**Change in volume per atom and distance to the site's neighbours in point defects in crystals that contain nickel, calculated values**

The change in volume per atom and distance to the site's neighbours shown for these 8 point defects in crystals that contain nickel come from PET-OMat-S+D3(BJ) calculations run in UPET.

| crystal | crystal structure | defect | change in volume (%) | mean distance to neighbours (Å) |
|---|---|---|---|---|
| NiCu2 | fluorite | Pt-doped, cell of 24 atoms | 2.639 | 2.455 |
| NiO2 | CdI2 type | Pt-doped, cell of 27 atoms | 1.513 | 1.998 |
| NiPS3 | C2/m | Bi-doped, cell of 30 atoms | 0.919 | 2.695 |
| KNiF3 | cubic perovskite | Co-doped, cell of 30 atoms | 0.646 | 2.039 |
| CsNiCl3 | P6_3/mmc | 16.7% Cu | 0.490 | 2.465 |
| NiIBr | R3m | Cl-doped, cell of 24 atoms | -0.813 | 2.468 |
| Sr2NiTeO6 | I4/m | Ca-doped, cell of 30 atoms | -1.000 | 2.625 |
| KNiPS4 | P4_2/mnm | Ca-doped, cell of 28 atoms | -5.195 | 3.047 |

Ca-doped KNiPS4 has the largest distance to the site's neighbours in the table (3.047 Å). The smallest belongs to Pt-doped NiO2 (1.998 Å). Crystals with a larger distance to the site's neighbours tend to have a smaller change in volume per atom, though not in every case. Compared with CsNiCl3 with 16.7% Cu, Bi-doped NiPS3 has the larger distance to the site's neighbours (2.695 Å against 2.465 Å) and still the larger change in volume per atom (0.919 % against 0.490 %). A near match in distance to the site's neighbours (2.455 Å for Pt-doped NiCu2, 2.468 Å for Cl-doped NiIBr) comes with a clear gap in change in volume per atom (2.639 % against -0.813 %).